**Computed work function, net spin moment per atom, mean nearest-neighbour distance and surface energy for films that contain manganese**

The table that follows gathers 8 films that contain manganese together with their work function, net spin moment per atom, mean nearest-neighbour distance and surface energy. The values are not measured but calculated, with PBE as implemented in Quantum ESPRESSO 7.5.

\begin{tabular}{lrrrrrr}
\hline
crystal & crystal structure & film & work function (eV) & net moment per atom (μB) & mean nearest-neighbour distance (Å) & surface energy (J/m²) \\
\hline
MnPBr(100) & Pca2\_1 & 8.8 Å & 5.8 & 1.0 & 2.30 & -0.32 \\
MnAlNi(11-20) & P6\_3/mmc & 6.2 Å & 4.7 & 1.2 & 2.44 & 1.88 \\
MnAlAu2(110) & Heusler & 6.8 Å & 4.5 & 1.1 & 2.76 & 0.96 \\
MnSi(001) & P2\_13 & 4.5 Å & 4.4 & 1.1 & 2.36 & 2.00 \\
VMnN2(11-20) & R-3m & 5.8 Å & 4.3 & 0.6 & 1.91 & 1.33 \\
VMnN(110) & I4\_1md & 7.0 Å & 3.9 & 0.5 & 1.87 & 2.18 \\
Mg2MnB6(001) & C2/m & 18.6 Å & 3.7 & 0.3 & 1.93 & 1.74 \\
CaMn2Pb2(100) & I4/mmm & 6.8 Å & 3.5 & 1.3 & 2.77 & 0.76 \\
\hline
\end{tabular}

On the whole, crystals with a larger mean nearest-neighbour distance also have a larger net spin moment per atom, although the rule is not without exceptions. I note an exception in MnAlAu2(110) and MnAlNi(11-20). Although MnAlAu2(110) has a larger mean nearest-neighbour distance (2.76 Å) than MnAlNi(11-20) (2.44 Å), its net spin moment per atom of 1.1 μB is smaller than the 1.2 μB found for MnAlNi(11-20).